For 14 crystals that contain germanium, we calculated the volume per atom and bulk modulus using SevenNet-0+D3(BJ) as implemented in SevenNet, and the results are collected here.

| crystal | structure | volume per atom (Å³) | bulk modulus (GPa) |
|---|---|---|---|
| Si2GeSnO8 | Cmm2 | 9.363 | 231 |
| MgZnGeO4 | Cm | 12.028 | 97 |
| Mg4Si3GeN8 | P1 | 10.867 | 175 |
| ZrSi2GeO8 | Cmm2 | 9.587 | 233 |
| Ga4GeSb2Te | Fmm2 | 27.797 | 41 |
| MgCdGe2As4 | I-4 | 24.895 | 57 |
| Li2GePbTe4 | I-4 | 32.760 | 26 |
| ZnGeN2 | R3m | 11.674 | 163 |
| Y2SiGeO7 | Cm | 13.761 | 129 |
| MgGeO3 | R32 | 9.755 | 173 |
| Sr2CaGa3Ge3H3 | R3 | 18.063 | 47 |
| SrCa2Ga3Ge3H3 | R3 | 17.524 | 52 |
| Na3AlGeSe | Ima2 | 24.223 | 22 |
| SiGeSn2O8 | Pm | 10.526 | 222 |

The volume per atom and the bulk modulus broadly move in opposite directions: where the volume per atom is larger, the bulk modulus is mostly lower. An exception appears for Ga4GeSb2Te and Na3AlGeSe, where Ga4GeSb2Te has the larger volume per atom (27.797 Å³ against 24.223 Å³) but a higher bulk modulus (41 GPa against 22 GPa). The 5 crystals that contain silicon have a mean bulk modulus of 198 GPa, compared with 75 GPa for the rest. ZrSi2GeO8 shows the highest bulk modulus in the table, at 233 GPa, while Na3AlGeSe shows the lowest, at 22 GPa.